# Table of mean nearest-neighbour distance and formation energy for crystals that contain niobium

I ran PBEsol calculations in Quantum ESPRESSO 7.5 for 18 crystals that contain niobium and collected their mean nearest-neighbour distance and formation energy in the table below. The column with the mean atomic mass comes from the formula alone.

```
crystal             mean nearest-neighbour distance (Å)  mean atomic mass (u)  formation energy (eV/atom)
Zr2TiNbO8 (C2/m)                                 2.0186                 37.60                      −3.135
TaNbO4 (Pmn2_1)                                  1.9911                 56.31                      −2.652
Nb2O5 (Pbam)                                     1.8484                 37.97                      −2.637
Li2TaNbO6 (P4/mmm)                               2.1170                 38.37                      −2.554
TaNbAg2O6 (R3)                                   2.0231                 58.56                      −1.964
ZrHfNb4N6 (C2/m)                                 2.1765                 60.45                      −1.477
Na3NbO8 (I-42m)                                  1.7537                 24.16                      −1.388
TiNb4VN6 (Pmm2)                                  2.1281                 46.21                      −1.318
Ca2TiNbSe6 (P-3m1)                               2.6698                 69.48                      −1.159
Nb5V2C3N4 (Imm2)                                 2.1235                 47.03                      −0.922
HfTaNb2C4 (R3m)                                  2.2314                 74.16                      −0.762
NbMoN (P3m1)                                     2.1101                 67.62                      −0.610
Nb3Rh (Pm-3n)                                    2.6284                 95.41                      −0.287
Nb3Mo (Fm-3m)                                    2.7941                 93.67                      −0.062
ZrNb (P2_1/m)                                    2.8253                 92.06                       0.068
Ti3Nb2Cu5 (P3m1)                                 2.6247                 64.71                       0.150
NbCu (WC type)                                   2.7233                 78.23                       0.232
NbMo (R-3m)                                      2.7061                 94.43                       0.269
```

- NbMo has the highest formation energy in the table, at 0.269 eV/atom, and Zr2TiNbO8 the lowest formation energy, at −3.135 eV/atom.
- In general, a higher formation energy goes with a larger mean nearest-neighbour distance in this set, with some exceptions.
- One exception is NbMoN: its formation energy is higher than that of ZrHfNb4N6 (−0.610 eV/atom against −1.477 eV/atom), yet its mean nearest-neighbour distance is smaller (2.1101 Å against 2.1765 Å).